This table lists work function, density of states near the Fermi level and mean nearest-neighbour distance for 6 films that contain niobium. All values were calculated with PBE in CP2K.

| crystal | crystal structure | film | work function (eV) | DOS within 0.2 eV of the Fermi level (states/eV per atom) | mean nearest-neighbour distance (Å) |
|---|---|---|---|---|---|
| Nb3B2(100) | P4/mbm | 9.3 Å | 4.0 | 0.54 | 2.16 |
| Nb3W3S2O10(100) | – | 11 Å, S at the surface | 5.0 | 0.50 | 2.03 |
| TaNb2Mo2(100) | – | 13 Å, Ta at the surface | 3.9 | 0.86 | 2.71 |
| Ti2NbN3(010) | Immm | 8.6 Å | 2.9 | 0.54 | 2.09 |
| TaNbN(100) | P4/nmm | 6.2 Å | 3.6 | 0.81 | 2.11 |
| Nb2N(11-20) | P-31m | 7.8 Å | 3.5 | 0.68 | 2.12 |

- The mean nearest-neighbour distance ranges from 2.03 Å for Nb3W3S2O10(100) to 2.71 Å for TaNb2Mo2(100).
- The mean nearest-neighbour distances mostly follow the densities of states near the Fermi level. A crystal with a higher density of states near the Fermi level usually has a larger mean nearest-neighbour distance.
- TaNbN(100) and Nb3B2(100) are one exception to this. The density of states near the Fermi level of TaNbN(100) is higher (0.81 states/eV per atom against 0.54 states/eV per atom). Its mean nearest-neighbour distance is smaller (2.11 Å against 2.16 Å).